All values below are calculated results, not measurements: formation energy and elastic constant C33 of 12 crystals of space group P-3m1, obtained with PET-OMat-S using UPET.

```
crystal      formation energy (eV/atom)  C33 (GPa)
Rb3BrCl2                         −1.954       17.4
PdPtTe4                          −0.386       54.0
Cs2BaTiS4                        −1.165       59.4
Mg2ZnTeSe2                       −0.776      101.1
Al6Co2AgIr3                      −0.653      267.6
Al2PN                            −0.281      315.2
Co6Cu                             0.035      319.9
Ni7IrSi4                         −0.496      320.6
TiAl2Ru3                         −0.714      328.4
Ru2W                              0.235      467.6
ZrHf2WN4                         −1.094      490.7
TiMoN2                           −1.009      624.2
```

Of all entries, Ru2W has the highest formation energy, at 0.235 eV/atom. Rb3BrCl2 has the lowest, at −1.954 eV/atom. There is no discernible trend of elastic constant C33 with formation energy among these entries.